# Crystals that contain scandium: band gaps

I calculated the band gaps of 9 crystals that contain scandium with HSE06 in VASP 6.6.1, and the results are in the table below. The structures used here come from an earlier relaxation with r2SCAN, not with the method used for these values. The mean atomic mass column does not come from the calculations but from the chemical formula.

| crystal | structure | band gap (eV) | mean atomic mass (u) |
|---|---|---|---|
| Sc2O3 | Pbcn | 5.389 | 27.6 |
| ScGa11Ge6O30 | P1 | 4.563 | 36.0 |
| Sc2AlBiO6 | P-6m2 | 2.930 | 42.2 |
| Sc3Al2InN6 | C2 | 2.498 | 32.3 |
| Sc2AlGaN4 | P2/m | 2.262 | 30.3 |
| YSc2Al2N5 | R3m | 1.166 | 30.3 |
| YScN2 | C2 | 1.020 | 40.5 |
| YSc4N5 | I4/m | 0.989 | 33.9 |
| ScAl2SiNO | R-3m | 0.000 | 26.2 |

Comparing the band gap with the mean atomic mass, there is no clear relation between them for this set of crystals. Taking the 6 crystals that contain nitrogen on their own, their band gap averages 1.323 eV, against 4.294 eV for the rest. Sc2O3 has the largest band gap in the table, 5.389 eV, and ScAl2SiNO the smallest, 0.000 eV.